A table of crystals that contain zinc: band gaps

Using HSE06 in VASP 6.6.1, we calculated the band gaps of 16 crystals that contain zinc, and the results are collected in the table below. Before any of these values were calculated, the structures were relaxed using PBEsol. The mean atomic mass in the table is not a calculated result, but follows directly from each formula.

| crystal | structure | mean atomic mass (u) | band gap (eV) |
|---|---|---|---|
| ZnSO4 | I-4 | 27 | 6.629 |
| ZnSiN2 | P3m1 | 30 | 2.004 |
| Sc2ZnO4 | spinel | 31 | 4.877 |
| TiZnO3 | R3c | 32 | 4.461 |
| Mg2ZnS3 | P-3m1 | 35 | 2.661 |
| V2ZnCdO7 | C2/m | 36 | 3.637 |
| ZnCdGe4O10 | Amm2 | 39 | 2.667 |
| VZn4N4 | P-43m | 41 | 0.000 |
| LiZnAs | half-Heusler | 49 | 1.674 |
| Zn5PbS6 | P3m1 | 61 | 1.284 |
| Zn3HgSeS3 | P3m1 | 71 | 1.975 |
| CaMgZn2Sn2Se8 | C2 | 76 | 2.293 |
| MgZn3Te4 | P-43m | 91 | 2.299 |
| ZnTe | Cmcm | 96 | 0.000 |
| ZnSn4Te4Se | R3m | 113 | 0.000 |
| ZnCdHg2Te4 | Cm | 136 | 0.716 |

If the table is split in two, the 5 crystals that contain oxygen average 4.454 eV in band gap, while the remaining ones average 1.355 eV. Where the band gap is larger, the mean atomic mass is usually lower.

The trend is not without exceptions. The band gap of MgZn3Te4 is larger than that of VZn4N4, 2.299 eV compared with 0.000 eV, but the mean atomic mass of MgZn3Te4 is higher: 91 u against 41 u. The same thing happens with V2ZnCdO7 and ZnSiN2, whose band gaps are 3.637 eV and 2.004 eV respectively. Despite the larger band gap, V2ZnCdO7 ends up with a mean atomic mass of 36 u, which is higher than the 30 u of ZnSiN2.